Crystals that contain ruthenium: density of states near the Fermi level and maximum zone-centre phonon frequency without LO shift

The following table covers 9 crystals that contain ruthenium. The density of states near the Fermi level and maximum zone-centre phonon frequency without LO shift given there were calculated in the unnamed plane-wave code with HSE06.

| crystal | DOS within 0.2 eV of the Fermi level (states/eV per atom) | max. phonon at Γ, no LO shift (cm⁻¹) |
|---|---|---|
| Al3Rh2Ru (P4/mmm) | 0.2 | 405 |
| Al3Ru2 (P-3m1) | 0.2 | 368 |
| RuS2 (rutile) | 0.3 | 490 |
| Al5Ru (Pmmm) | 0.3 | 439 |
| Al3Ni2Ru (P-3m1) | 0.4 | 365 |
| NbRuGe (P-6m2) | 0.4 | 273 |
| Cu2Ru (CdI2 type) | 0.5 | 223 |
| AlRu (CsCl type) | 0.6 | 317 |
| PtRu (CsCl type) | 0.9 | 166 |

The maximum zone-centre phonon frequency without LO shift and the density of states near the Fermi level tend to move in opposite directions: crystals with a higher maximum zone-centre phonon frequency without LO shift mostly show a lower density of states near the Fermi level. An exception can be seen in RuS2, whose maximum zone-centre phonon frequency without LO shift (490 cm⁻¹) is higher than that of Al3Rh2Ru (405 cm⁻¹), while its density of states near the Fermi level (0.3 states/eV per atom) is higher than that of Al3Rh2Ru (0.2 states/eV per atom).